# Crystals that contain gallium: mean nearest-neighbour distance and minimum optical phonon frequency

SevenNet was used with SevenNet-l3i5 to calculate mean nearest-neighbour distance and minimum optical phonon frequency. The calculations cover 14 crystals that contain gallium. The table below gives the results.

<table>
<tr><th>crystal</th><th>structure</th><th>mean nearest-neighbour distance (Å)</th><th>min. optical phonon at Γ (cm⁻¹)</th></tr>
<tr><td>AlGaCo</td><td>half-Heusler</td><td>2.45</td><td>189.7</td></tr>
<tr><td>Li2GaIr</td><td>F-43m</td><td>2.60</td><td>181.3</td></tr>
<tr><td>YGaN2</td><td>P-4m2</td><td>2.09</td><td>158.4</td></tr>
<tr><td>YAl2GaN4</td><td>P-42m</td><td>1.99</td><td>146.7</td></tr>
<tr><td>YGa2InO6</td><td>R3</td><td>2.03</td><td>136.5</td></tr>
<tr><td>Ba2TaGaO6</td><td>Fm-3m</td><td>2.20</td><td>121.8</td></tr>
<tr><td>AlGa4N5</td><td>R-3m</td><td>2.11</td><td>71.6</td></tr>
<tr><td>GaInAs2</td><td>P-4m2</td><td>2.56</td><td>68.5</td></tr>
<tr><td>Al3Ga2Sb2P3</td><td>R3m</td><td>2.44</td><td>42.3</td></tr>
<tr><td>Ga4InSb5</td><td>Imm2</td><td>2.70</td><td>36.4</td></tr>
<tr><td>GaInS3</td><td>C2/m</td><td>2.44</td><td>-57.1</td></tr>
<tr><td>Y2Sc5GaN8</td><td>P4/mmm</td><td>2.23</td><td>-100.8</td></tr>
<tr><td>Ca2TaGaO6</td><td>I4/m</td><td>2.08</td><td>-132.4</td></tr>
<tr><td>Al2GaBN4</td><td>Cm</td><td>1.75</td><td>-300.1</td></tr>
</table>

In this table, the mean nearest-neighbour distance and the minimum optical phonon frequency show no clear relation. For AlGaCo, the minimum optical phonon frequency is 189.7 cm⁻¹. No other crystal in the table reaches this value. At the other end, Al2GaBN4 has the lowest minimum optical phonon frequency, -300.1 cm⁻¹. Read negative phonon frequencies as imaginary frequencies. Their presence shows that the structure is not stable in the form calculated.